## Calculated density, minimum direct gap and volume per atom of crystals of two elements

I calculated the density, minimum direct gap and volume per atom of 8 crystals of two elements with rev-vdW-DF2, running CP2K, and set out the values in the table below. The column of mean atomic masses stands apart from the others: its values follow from the composition alone.

| crystal | structure | density (g/cm³) | minimum direct gap (eV) | volume per atom (Å³) | mean atomic mass (u) |
|---|---|---|---|---|---|
| GeO2 | P6_422 | 3.475 | 2.9 | 16.663 | 35 |
| RbO | P6_3/mmc | 4.024 | 2.2 | 20.934 | 51 |
| SiO2 | rutile | 4.157 | 5.0 | 8.000 | 20 |
| HfI4 | P2/c | 5.534 | 2.2 | 41.174 | 137 |
| Ga2O3 | R-3c | 6.188 | 2.5 | 10.060 | 37 |
| AuBr | P4_2/ncm | 8.287 | 1.2 | 27.741 | 138 |
| WO2 | R3m | 10.529 | 1.6 | 11.347 | 72 |
| HfO2 | P4_2/nmc | 10.713 | 4.8 | 10.876 | 70 |

The volume per atom ranges from 8.000 Å³ for SiO2 to 41.174 Å³ for HfI4. Looking down the table, I see that the crystals with a higher mean atomic mass mostly show a larger volume per atom too. A counterexample: WO2 (mean atomic mass 72 u, volume per atom 11.347 Å³) and RbO (mean atomic mass 51 u, volume per atom 20.934 Å³). The mean atomic mass of WO2 is higher, yet its volume per atom is smaller. The mean atomic mass hardly distinguishes HfI4 from AuBr, being 137 u and 138 u respectively. Their volume per atom does: 41.174 Å³ for HfI4, 27.741 Å³ for AuBr.